Point defects in crystals that contain carbon, density of states near the Fermi level and distance to the site's neighbours

The density of states near the Fermi level and distance to the site's neighbours in this table come from PBEsol calculations in VASP and cover 9 point defects in crystals that contain carbon.

| crystal | crystal structure | defect | DOS within 0.4 eV of the Fermi level (states/eV per atom) | mean distance to neighbours (Å) |
|---|---|---|---|---|
| Zr2HfCN2 | P3m1 | 12.5% S | 0.3 | 2.4731 |
| Ti3NbC2 | Imm2 | 16.7% Ta | 0.7 | 2.1352 |
| Nb3V2CN4 | Amm2 | 12.5% B | 0.5 | 2.2251 |
| TaNbC2 | R-3m | Sc-doped, cell of 32 atoms | 0.3 | 2.2535 |
| Ti4NbC2N3 | R3m | 8.33% O | 0.4 | 2.2017 |
| TaNbC | P3m1 | Sc-doped, cell of 27 atoms | 0.4 | 2.2528 |
| Hf3C2N | I4/mmm | Nb-doped, cell of 30 atoms | 0.2 | 2.2825 |
| NbC | rock salt | 25% N | 0.4 | 2.2150 |
| Ti3InC | Pm-3m | 8.33% Ta | 0.7 | 2.1549 |

The largest distance to the site's neighbours in the table belongs to Zr2HfCN2 with 12.5% S (2.4731 Å), the smallest to Ti3NbC2 with 16.7% Ta (2.1352 Å). As a rule, the higher the density of states near the Fermi level, the smaller the distance to the site's neighbours, although the trend is not strict. One case against the trend: for Nb3V2CN4 with 12.5% B the density of states near the Fermi level is 0.5 states/eV per atom and the distance to the site's neighbours is 2.2251 Å, for Ti4NbC2N3 with 8.33% O the density of states near the Fermi level is 0.4 states/eV per atom and the distance to the site's neighbours is 2.2017 Å. The higher density of states near the Fermi level here comes with the larger distance to the site's neighbours. The 3 crystals that contain titanium have a mean distance to the site's neighbours of 2.1639 Å. The others average 2.2837 Å.